We calculated shear modulus and elastic constant C44 for 13 crystals that contain sulfur. The method was PET-OMAD-S, and the program was UPET.

```
crystal        structure  shear modulus (GPa)  C44 (GPa)
GaIn4CuS8          F-43m                    8          4
GaIn2S3            P-3m1                   20         24
MgZn2CdS4            R3m                   23         20
GaCu2BS4             I-4                   46         62
ZnS          zinc blende                   33         47
Pt2PbTeS2          P-4m2                   11          5
Sn2Pb5Se2S5          R3m                   24         45
Mg2Zn3Hg3S8         P3m1                   19         17
ZnHg2SeS2          I-4m2                   17         21
Zn6Te3SeS2         P-4m2                   27         34
CuInS2              R-3m                   11          2
MgHg2SeS2          I-4m2                   15         23
SrCa3S             Pm-3m                   12         14
```

The elastic constant C44 and the shear modulus tend to rise together. MgHg2SeS2 and MgZn2CdS4 go against the tendency. The elastic constant C44 is higher for MgHg2SeS2, at 23 GPa against 20 GPa. Its shear modulus is still lower, at 15 GPa against 23 GPa. The 3 crystals that contain indium have a mean elastic constant C44 of 10 GPa. The others average 29 GPa. The highest elastic constant C44 belongs to GaCu2BS4. The lowest belongs to CuInS2.